**Sheets that contain tellurium: electron affinity and minimum direct gap**

For 15 sheets that contain tellurium, we calculated the electron affinity and minimum direct gap with LDA, using SIESTA 5.4.2. The results are collected in the table that follows. The atomic positions and cell shapes come from an earlier relaxation with PBE+D3(BJ), a different method from the one used for the values themselves.

| crystal | form | electron affinity (eV) | minimum direct gap (eV) |
|---|---|---|---|
| Bi2Te3 | single layer | 4.58 | 1.3 |
| Hf3TeSe5 | single layer | 5.18 | 1.2 |
| BiSbTe3 | single layer | 4.52 | 1.0 |
| Sc2Te2Se | single layer | 5.20 | 1.0 |
| Sc2Te3 | 2 layers | 5.12 | 0.9 |
| GaTe | 4 layers | 4.38 | 0.9 |
| ScSbTe3 | single layer | 5.11 | 0.8 |
| CuTe2Cl | 3 layers | 4.70 | 0.7 |
| As2Te3 | 2 layers | 4.36 | 0.6 |
| Bi5SbTe9 | 2 layers | 4.58 | 0.6 |
| Bi3SbTe6 | 2 layers | 4.68 | 0.5 |
| CaAsTe3 | 3 layers | 5.16 | 0.5 |
| Bi3SbTe3Se3 | 2 layers | 4.95 | 0.5 |
| BiSb3Te3Se3 | 2 layers | 5.04 | 0.5 |
| BiSbTe2Se | 3 layers | 4.75 | 0.3 |

Of all the crystals in the table, Bi2Te3 has the largest minimum direct gap, at 1.3 eV, and BiSbTe2Se has the smallest, at 0.3 eV. Among these crystals, no consistent link between the electron affinity and the minimum direct gap stands out. Of the crystals in the table, 7 contain antimony. Their mean minimum direct gap is 0.6 eV, against 0.9 eV for the others.